## Table of effective electron mass and minimum direct gap for crystals that contain magnesium

The effective electron mass and minimum direct gap of 10 crystals that contain magnesium are given below. These values come from calculations with WC in GPAW. All crystal structures had been optimized with r2SCAN before the calculations. The mean atomic masses require no calculation. They are taken from the formulas. Not every crystal in this list may be possible to make. Calculations of this kind do not answer that question. Some exist only on paper.

| crystal | structure | electron mass (mₑ) | mean atomic mass (u) | minimum direct gap (eV) |
|---|---|---|---|---|
| MgZn2SeS2 | P3m1 | 0.2 | 49.69 | 1.56 |
| MgZrO3 | P4mm | 0.4 | 32.71 | 2.69 |
| MgSiAsP | I2_12_12_1 | 0.3 | 39.57 | 1.15 |
| SrMg2AsP | P4mm | 0.4 | 48.43 | 1.67 |
| Ba2MgB2O6 | R-3m | 0.5 | 37.87 | 4.72 |
| MgGeN2 | I-42d | 0.2 | 31.24 | 2.66 |
| MgSnAsP | I2_12_12_1 | 0.1 | 62.23 | 0.82 |
| MgHfO3 | P4mm | 0.4 | 50.16 | 2.40 |
| MgSc4ZnO8 | F-43m | 0.6 | 28.39 | 3.51 |
| Mg4Te3Se | P-4m2 | 0.2 | 69.87 | 2.08 |

The minimum direct gap ranges from 0.82 eV for MgSnAsP to 4.72 eV for Ba2MgB2O6. So Ba2MgB2O6 has the largest value, and MgSnAsP has the smallest. A tendency appears when we sort by the minimum direct gap. As the minimum direct gap becomes larger, the effective electron mass mostly becomes larger. MgGeN2 and SrMg2AsP run against this tendency. Although MgGeN2 has the larger minimum direct gap (2.66 eV, compared with 1.67 eV for SrMg2AsP), its effective electron mass of 0.2 mₑ is smaller than the 0.4 mₑ of SrMg2AsP. Of the crystals in the table, 4 contain oxygen. Their average minimum direct gap is 3.33 eV. For the remaining crystals the average is 1.66 eV.